**A look at band gap, surface energy and mean nearest-neighbour distance in films that contain oxygen**

What follows are the calculated band gap, surface energy and mean nearest-neighbour distance of 13 films that contain oxygen. The method was optB88-vdW, and the program was CP2K.

```
crystal       crystal structure    film  band gap (eV)  surface energy (J/m²)  mean nearest-neighbour distance (Å)
GeO2(0001)               P3_221   9.6 Å          3.345                   1.06                                 1.76
ZnWO4(001)                 P2/c   9.9 Å          3.230                   1.22                                 1.84
Ta2O5(110)                 Cmmm   3.7 Å          2.913                   0.80                                 1.88
RuO2(001)                rutile   7.7 Å          0.000                   2.11                                 1.90
Li2O(010)                  Pnma   9.3 Å          2.359                   1.02                                 1.91
TiWO4(010)                 Cmmm   6.9 Å          0.000                   1.09                                 1.94
LiNbO3(0001)                R-3  18.9 Å          3.843                   0.53                                 1.94
ZrTiO4(001)            P2_12_12  11.4 Å          2.461                   2.58                                 1.96
LaCO(010)                  C2/m   7.9 Å          2.983                   1.06                                 1.96
HfO2(001)                P2_1/c  10.3 Å          3.724                   1.94                                 2.00
HfSnO4(100)                Cmmm   6.8 Å          1.585                   1.00                                 2.02
ZrO2(100)              P4_2/nmc   5.4 Å          2.513                   1.98                                 2.08
CdO(110)            zinc blende  10.9 Å          0.449                   0.94                                 2.18
```

There is no clear link between the band gap and the surface energy in these crystals. Of all the crystals here, ZrTiO4(001) has the highest surface energy, at 2.58 J/m². LiNbO3(0001) has the lowest, at 0.53 J/m².